Crystals that contain hydrogen: band gaps

The table below lists the band gaps of 15 crystals that contain hydrogen, calculated with G0W0@PBE in VASP. The crystal structures were relaxed beforehand with PBE. The column for mean atomic mass requires no calculation of the kind described above. It is determined by the formula.

```
crystal   structure  band gap (eV)  mean atomic mass (u)
LiHF2          R-3m         12.449                    11
KHF2         I4/mcm         10.977                    20
H4NF         P6_3mc          9.535                     6
KBH4          F-43m          9.488                     9
AlHO2        Pmn2_1          8.357                    15
CaHClO       P6_3mc          7.732                    23
NaH       rock salt          6.071                    12
Na2H2SO          Pm          5.301                    16
YGaH2O4          Pm          4.959                    28
CdHOF        P6_3mc          4.230                    37
CdHBrO       P6_3mc          3.252                    52
CdHSeCl      P6_3mc          3.052                    57
Ca2HN         P-3m1          2.605                    24
CaMgHN       I4_1md          2.588                    20
MoSnH2O6        R-3          2.561                    31
```

Of the crystals in the table, LiHF2 has the largest band gap (12.449 eV) and MoSnH2O6 the smallest (2.561 eV). In most cases, a crystal with a larger band gap has a lower mean atomic mass. The tendency does not hold for CdHOF and CaMgHN. Although the band gap of CdHOF is larger (4.230 eV, compared with 2.588 eV), its mean atomic mass of 37 u is higher than the 20 u of CaMgHN. The same departure is seen for KHF2 relative to NaH. Although KHF2 has the larger band gap (10.977 eV against 6.071 eV for NaH), its mean atomic mass, 20 u, is higher than that of NaH, which is 12 u.